# Elemental crystals: Poisson's ratio, volume per atom, bulk modulus and Young's modulus

The table lists the Poisson's ratio, volume per atom, bulk modulus and Young's modulus of 14 elemental crystals, all calculated with PBE+D3(BJ) in CP2K.

```
crystal       Poisson's ratio  volume per atom (Å³)  bulk modulus (GPa)  Young's modulus (GPa)
Ag (fcc)               0.3518                 16.85              113.96                 101.35
Sb (bcc)               0.3291                 26.56               65.92                  67.61
Te (P3_121)            0.2320                 32.68               37.42                  60.16
Sn (diamond)           0.2567                 35.98               37.43                  54.64
Te (C2/m)              0.3994                 31.74               44.75                  27.01
Se (P3_121)            0.2076                 24.30               28.71                  50.37
Sn (I4/mmm)            0.3957                 27.34               50.37                  31.51
Li (fcc)               0.3265                 18.90               15.59                  16.23
Te (P3_221)            0.2319                 32.75               37.36                  60.10
Na (bcc)               0.3301                 34.81                8.71                   8.88
Li (hcp)               0.3264                 18.92               15.56                  16.21
Se (P3_221)            0.2074                 24.37               28.67                  50.33
C (diamond)            0.0680                  5.64              440.61                1141.97
Ge (diamond)           0.1957                 23.26               60.56                 110.55
```

Crystals with a higher bulk modulus mostly had a higher Young's modulus as well. The tendency did not hold for Sn (I4/mmm) and Te (P3_221). Sn (I4/mmm) had a bulk modulus of 50.37 GPa and a Young's modulus of 31.51 GPa, while Te (P3_221) had 37.36 GPa and 60.10 GPa, so the higher bulk modulus came with the lower Young's modulus. The calculated bulk modulus was highest for C (440.61 GPa) and lowest for Na (8.71 GPa).